Calculations with PBEsol in GPAW provided the defect formation energy and density of states near the Fermi level of 8 point defects in crystals that contain silicon, which are listed in the table below.

\begin{tabular}{lrrrr}
\hline
crystal & crystal structure & defect & defect formation energy (eV) & DOS within 0.4 eV of the Fermi level (states/eV per atom) \\
\hline
NiSi & Pmmn & Si-on-Ni antisite, cell of 32 atoms & 4.38 & 0.4 \\
Co3NiSi8 & Cmmm & Si interstitial, cell of 25 atoms & 3.32 & 0.2 \\
NbSi2 & I4/mmm & Si-on-Nb antisite, cell of 27 atoms & 1.78 & 0.4 \\
Si3Ge2C & Imm2 & C interstitial, cell of 31 atoms & 1.75 & 0.1 \\
HfTiSi4 & Amm2 & Ti-on-Si antisite (site 3 of 4), cell of 30 atoms & 1.31 & 0.4 \\
Rh3Si2 & P-3m1 & Rh vacancy (11-fold site), cell of 29 atoms & 1.11 & 0.3 \\
WSiC2 & P3m1 & Si-on-W antisite (site 2 of 2), −0.5\% biaxial strain in the (0001) plane, cell of 32 atoms & -0.43 & 0.3 \\
NiSi2 & I4/mmm & Ni-on-Si antisite, −0.75\% biaxial strain in the (001) plane, cell of 24 atoms & -0.91 & 0.3 \\
\hline
\end{tabular}

Knowing the density of states near the Fermi level of a crystal in this table gives no clear indication of its defect formation energy. Among these crystals, the Si-on-Ni antisite in NiSi has the highest defect formation energy, at 4.38 eV, and the Ni-on-Si antisite in NiSi2 the lowest, at −0.91 eV.

The defects are neutral, and their energies refer to atoms exchanged with the pure elements.